### Films that contain sulfur: surface energy, mean nearest-neighbour distance, band gap and electron affinity

Here are 7 films that contain sulfur. The columns show surface energy, mean nearest-neighbour distance, band gap and electron affinity. These are calculated values. The method is PBE+D3, and the program is SIESTA.

| crystal | crystal structure | film | surface energy (J/m²) | mean nearest-neighbour distance (Å) | band gap (eV) | electron affinity (eV) |
|---|---|---|---|---|---|---|
| Al2S3(10-11) | R-3c | 7.5 Å | 0.4 | 2.36 | 2.7 | 4.14 |
| BaSnS2(010) | P2_1/c | 18.0 Å | 0.4 | 2.75 | 1.7 | 1.85 |
| CdHgSeS(11-20) | R3m | 8.5 Å | 0.4 | 2.55 | 1.2 | 4.54 |
| Cd4SeS3(010) | Cm | 8.5 Å | 0.5 | 2.52 | 2.0 | 4.03 |
| CdS(110) | zinc blende | 8.2 Å | 0.6 | 2.51 | 1.9 | 4.06 |
| CdSO4(100) | Pmn2_1 | 6.6 Å | 0.6 | 1.63 | 2.6 | 4.80 |
| NaBiS2(11-20) | R-3m | 8.0 Å | 0.7 | 2.67 | 1.7 | 2.86 |

The top value of the band gap belongs to Al2S3(10-11): 2.7 eV. The bottom value belongs to CdHgSeS(11-20): 1.2 eV. Compare the mean nearest-neighbour distance with the band gap. Crystals with a larger mean nearest-neighbour distance mostly have a smaller band gap. This is a tendency, not a rule. An exception is BaSnS2(010) compared with CdHgSeS(11-20). Its mean nearest-neighbour distance is larger: 2.75 Å versus 2.55 Å. Its band gap is larger: 1.7 eV versus 1.2 eV. A similar mean nearest-neighbour distance does not mean a similar band gap. CdHgSeS(11-20) has 2.55 Å and CdS(110) has 2.51 Å. Yet their band gap values are 1.2 eV and 1.9 eV.